# Computed distance to the site's neighbours and change in volume per atom for a set of point defects in crystals that contain chlorine

For each of the 15 point defects in crystals that contain chlorine below, the distance to the site's neighbours and change in volume per atom were calculated with SevenNet-l3i5+D3(BJ), using SevenNet 0.13.0.

```
crystal    crystal structure                                           defect  mean distance to neighbours (Å)  change in volume (%)
BeCl2                   Ibam                                           25% Te                             2.36                  13.9
K4NaCl5                 R-3m                       Te-doped, cell of 30 atoms                             3.34                   3.3
CsRbCl2               P4/mmm                        I-doped, cell of 32 atoms                             3.58                   2.8
Zn2NCl                  P3m1    25% C, +2% biaxial strain in the (0001) plane                             2.06                   2.0
Cu2BrCl               P4_2cm                       Ag-doped, cell of 32 atoms                             2.47                   1.9
ZnCl2               P4_2/nmc                       Ga-doped, cell of 24 atoms                             2.26                   1.7
Cs4ZnCl6               Im-3m                       Br-doped, cell of 33 atoms                             3.52                   1.0
Cd2PCl                  P3m1                                         5.56% Bi                             2.67                   0.9
LiAg3Cl4               P-43m                                         16.7% Mg                             2.38                   0.9
MgZnCl4                 C2/m                                         16.7% Ga                             2.43                   0.9
CaCl2                   R-3m                       Br-doped, cell of 48 atoms                             2.89                   0.7
YClO                  P4/nmm                        F-doped, cell of 24 atoms                             2.35                   0.4
Ca2H2BrCl               P4mm                       Se-doped, cell of 24 atoms                             2.93                  -1.0
Li6BrCl5                P2/m                        F-doped, cell of 24 atoms                             2.36                  -2.9
HfNCl                   R-3m  25% O, +1.6% biaxial strain in the (0001) plane                             2.42                  -4.6
```

Knowing the distance to the site's neighbours of a crystal in this set gives little indication of its change in volume per atom. Although the distance to the site's neighbours is nearly equal for BeCl2 with 25% Te and F-doped YClO (2.36 Å against 2.35 Å), their change in volume per atom differs markedly: 13.9 % against 0.4 %.